# Band gap and effective hole mass, crystals of space group Cm

The table lists band gap and effective hole mass for 11 crystals of space group Cm, calculated with PBE in CP2K 2026.2. All structures had been relaxed with PBE+D3(BJ) before these calculations. The mean atomic mass column comes from the formula, not from the calculations.

| crystal | band gap (eV) | mean atomic mass (u) | hole mass (mₑ) |
|---|---|---|---|
| Ta2BiPS4O4 | 2.146 | 66.17 | 1.32 |
| Sb2AsPS6 | 1.167 | 54.18 | 0.76 |
| W4Se7S | 0.857 | 110.02 | 0.78 |
| WMoO4 | 0.811 | 57.30 | 0.49 |
| WMo3S8 | 0.798 | 60.68 | 0.65 |
| WMoSe2S2 | 0.789 | 83.64 | 0.75 |
| WMoSe3S | 0.773 | 91.46 | 0.84 |
| WMo3Se3S5 | 0.758 | 72.41 | 0.75 |
| ZrHf3SeS7 | 0.636 | 77.51 | 0.31 |
| ZrHfSe2S2 | 0.486 | 81.96 | 0.29 |
| HfSn3Se3S5 | 0.309 | 77.65 | 0.43 |

On the whole, band gap follows effective hole mass: the larger the effective hole mass, the larger the band gap, with exceptions. One exception: the effective hole mass of WMoSe3S is larger than that of WMoO4, 0.84 mₑ against 0.49 mₑ, yet its band gap, 0.773 eV, is smaller than 0.811 eV. The 3 crystals that contain hafnium have a mean effective hole mass of 0.34 mₑ, the rest 0.79 mₑ.